Using Quantum ESPRESSO 7.5 at the PBE level, we obtain the lattice parameter a, density of states near the Fermi level and density for 10 crystals of space group Pm-3n. The table below summarizes them.

| crystal | a (Å) | DOS within 0.2 eV of the Fermi level (states/eV per atom) | density (g/cm³) |
|---|---|---|---|
| V3Sn | 4.9600 | 1.49 | 7.390 |
| Nb3Sn | 5.3176 | 1.48 | 8.778 |
| V3Ge | 4.7608 | 1.47 | 6.939 |
| V3Ni | 4.6675 | 1.42 | 6.908 |
| Nb3Ge | 5.1584 | 1.37 | 8.501 |
| V3Pb | 5.0203 | 1.35 | 9.450 |
| Ta3Ge | 5.1715 | 1.08 | 14.779 |
| Nb3Rh | 5.1628 | 0.76 | 9.210 |
| Cr3Si | 4.5115 | 0.71 | 6.657 |
| Mo3Ge | 4.9551 | 0.54 | 9.840 |

Crystals with a larger lattice parameter a mostly have a higher density as well. Compare Nb3Sn with Mo3Ge. The lattice parameter a of Nb3Sn is larger (5.3176 Å against 4.9551 Å), while its density is lower (8.778 g/cm³ against 9.840 g/cm³).

The lattice parameter a hardly separates Ta3Ge from Nb3Rh (5.1715 Å against 5.1628 Å), but the density does: 14.779 g/cm³ for Ta3Ge, 9.210 g/cm³ for Nb3Rh. A mean lattice parameter a of 5.2129 Å characterizes the 3 crystals that contain niobium, compared with 4.8638 Å for the others.